# A table of volume per atom and density for elemental crystals

For 16 elemental crystals we calculated the volume per atom and density with SevenNet-l3i5, using SevenNet 0.13.0, and the results are collected in the table below.

| crystal | structure | volume per atom (Å³) | density (g/cm³) |
|---|---|---|---|
| C | R-3 | 5.69 | 3.50 |
| Fe | P4_132 | 10.62 | 8.73 |
| Mn | fcc | 10.80 | 8.45 |
| Mn | P4_132 | 10.94 | 8.34 |
| Cu | fcc | 11.79 | 8.95 |
| V | bcc | 13.46 | 6.29 |
| Pd | bcc | 15.65 | 11.29 |
| Pd | Cmcm | 16.33 | 10.82 |
| S | Cmmm | 17.03 | 3.13 |
| Ta | fcc | 18.85 | 15.94 |
| Ta | hcp | 18.87 | 15.92 |
| Si | Cmcm | 21.99 | 2.12 |
| Sb | bcc | 27.44 | 7.37 |
| Bi | bcc | 31.63 | 10.97 |
| Nd | P6_3/mmc | 35.60 | 6.73 |
| K | R-3m | 74.99 | 0.87 |

Across this set, knowing the volume per atom of a crystal says little about its density. Mean atomic mass in u divided by volume per atom in Å³, multiplied by 1.6605, gives the density in g/cm³. At one end of the range sits K, whose volume per atom is 74.99 Å³, and at the other end sits C, with 5.69 Å³.